### Calculated volume per atom and reflectance at 589 nm of crystals of three elements

For 7 crystals of three elements, the volume per atom and reflectance at 589 nm given here were calculated with HSE06+D3, using VASP.

```json
[
  {"crystal": "NbInF8", "structure": "Amm2", "volume per atom (Å³)": 12.7, "reflectance at 589 nm (%)": 4.67},
  {"crystal": "AuCN", "structure": "P6mm", "volume per atom (Å³)": 18.4, "reflectance at 589 nm (%)": 13.43},
  {"crystal": "ScNbF8", "structure": "Amm2", "volume per atom (Å³)": 12.1, "reflectance at 589 nm (%)": 5.12},
  {"crystal": "Zr2PtS6", "structure": "P-31m", "volume per atom (Å³)": 22.2, "reflectance at 589 nm (%)": 31.66},
  {"crystal": "AgCN", "structure": "P6mm", "volume per atom (Å³)": 20.1, "reflectance at 589 nm (%)": 8.09},
  {"crystal": "Bi2TeSe2", "structure": "R-3m", "volume per atom (Å³)": 30.9, "reflectance at 589 nm (%)": 53.43},
  {"crystal": "CuCN", "structure": "P6mm", "volume per atom (Å³)": 18.0, "reflectance at 589 nm (%)": 8.81}
]
```

The reflectance at 589 nm ranges from 4.67 % for NbInF8 to 53.43 % for Bi2TeSe2. For most pairs of crystals in the table, the one with the larger volume per atom also has the higher reflectance at 589 nm. One departure from this pattern concerns NbInF8 and ScNbF8. The volume per atom of NbInF8 is larger (12.7 Å³ against 12.1 Å³), while its reflectance at 589 nm is lower (4.67 % against 5.12 %). The series CuCN 8.81 %, AgCN 8.09 %, AuCN 13.43 % differs only in one element, taken from successive rows of the same group, but the reflectance at 589 nm shows no monotonic trend along it.